### Table of change in volume per atom, maximum gap near the Fermi level and distance to the site's neighbours, point defects in crystals that contain barium

The following table contains the change in volume per atom, maximum gap near the Fermi level and distance to the site's neighbours of 11 point defects in crystals that contain barium. All values are calculated, using PBEsol in VASP 6.6.1.

| crystal | crystal structure | defect | change in volume (%) | max. gap near the Fermi level (eV) | mean distance to neighbours (Å) |
|---|---|---|---|---|---|
| BaS | rock salt | 6.25% La | -1.994 | 1.94 | 2.96 |
| BaNaSrClO6 | F-43m | Li-doped, cell of 40 atoms | -1.240 | 1.49 | 2.21 |
| BaMg2P2 | P-3m1 | Ag-doped, cell of 30 atoms | -0.611 | 0.99 | 2.64 |
| BaMg2Bi2 | P-3m1 | 16.7% Sn | -0.523 | 0.57 | 2.90 |
| Ba2ZrTiO6 | Fm-3m | Pb-doped, cell of 40 atoms | -0.403 | 2.39 | 2.87 |
| Ba3Hf2SnO9 | P4/mmm | Rb-doped, cell of 30 atoms | 0.220 | 2.74 | 2.97 |
| Ba2SrHf3O9 | Cmmm | 5.56% F | 0.313 | 3.65 | 2.15 |
| Ba3ZrTi2O9 | Cmm2 | N-doped, cell of 30 atoms | 0.840 | 1.16 | 2.03 |
| BaSrTi2O6 | R3m | 16.7% N | 1.364 | 0.61 | 2.01 |
| BaLiF3 | cubic perovskite | Co-doped, cell of 40 atoms | 1.552 | 4.79 | 2.09 |
| BaSrZrTiO6 | F-43m | Bi-doped, cell of 40 atoms | 3.080 | 1.05 | 2.17 |

On the whole, the change in volume per atom is smaller where the distance to the site's neighbours is larger, though the tendency is not strict. Comparing Rb-doped Ba3Hf2SnO9 with Li-doped BaNaSrClO6 gives a counterexample. The distance to the site's neighbours is larger for Rb-doped Ba3Hf2SnO9 (2.97 Å against 2.21 Å), while the change in volume per atom is larger (0.220 % against -1.240 %). Taking the 4 crystals that contain titanium as a group gives a mean change in volume per atom of 1.220 %, compared with -0.326 % for the rest of the table.